Calculated electron affinity, minimum direct gap and ionisation energy for films that contain gallium

This page collects calculated electron affinity, minimum direct gap and ionisation energy for 16 films that contain gallium. The calculations used PBEsol in GPAW. All calculations start from structures relaxed with r2SCAN.

| crystal | crystal structure | film | electron affinity (eV) | minimum direct gap (eV) | ionisation energy (eV) |
|---|---|---|---|---|---|
| AlGa4P5(100) | Imm2 | 5.8 Å | 5.08 | 0.7 | 5.529 |
| AlGa2P3(100) | C2 | 5.8 Å | 4.96 | 0.5 | 5.466 |
| Ga6As5P(010) | Cm | 6.0 Å | 4.78 | 0.7 | 5.102 |
| AlGa2Sb2As(11-20) | P3m1 | 6.4 Å | 4.63 | 0.4 | 4.820 |
| Ga3In2As5(010) | Cm | 6.2 Å | 4.60 | 0.7 | 4.956 |
| AlGaIn2P4(010) | Cm | 10.1 Å | 4.33 | 1.4 | 5.378 |
| Al2GaSb2As(010) | Imm2 | 12.7 Å | 4.16 | 0.7 | 4.659 |
| GaAs(110) | zinc blende | 10.2 Å | 4.11 | 1.1 | 4.896 |
| Ga4Sb3As(010) | Cm | 10.6 Å | 4.01 | 0.5 | 4.536 |
| GaBP2(11-20) | R3m | 3.5 Å | 3.97 | 1.6 | 5.517 |
| Al2GaSb3(010) | Imm2 | 19.6 Å | 3.94 | 1.0 | 4.597 |
| Ga2O3(0001) | R-3c | 4.5 Å | 3.85 | 2.4 | 6.187 |
| GaInAs2(11-20) | P3m1 | 4.1 Å | 3.59 | 1.8 | 5.338 |
| AlGaInP3(010) | Cm | 3.9 Å | 3.58 | 2.2 | 5.649 |
| Ga2In2SbAs3(010) | Cm | 4.2 Å | 3.54 | 1.7 | 5.055 |
| Al2GaAsP2(010) | Imm2 | 3.9 Å | 3.49 | 2.1 | 5.571 |

A larger electron affinity mostly goes with a smaller minimum direct gap here. Compare AlGa4P5(100) (electron affinity 5.08 eV, minimum direct gap 0.7 eV) with AlGa2Sb2As(11-20) (electron affinity 4.63 eV, minimum direct gap 0.4 eV). Here the crystal with the larger electron affinity has the larger minimum direct gap. The minimum direct gap ranges from 0.4 eV for AlGa2Sb2As(11-20) to 2.4 eV for Ga2O3(0001). The electron affinity of Ga4Sb3As(010) (4.01 eV) is close to that of GaBP2(11-20) (3.97 eV). The minimum direct gap, however, is 0.5 eV for Ga4Sb3As(010) and 1.6 eV for GaBP2(11-20).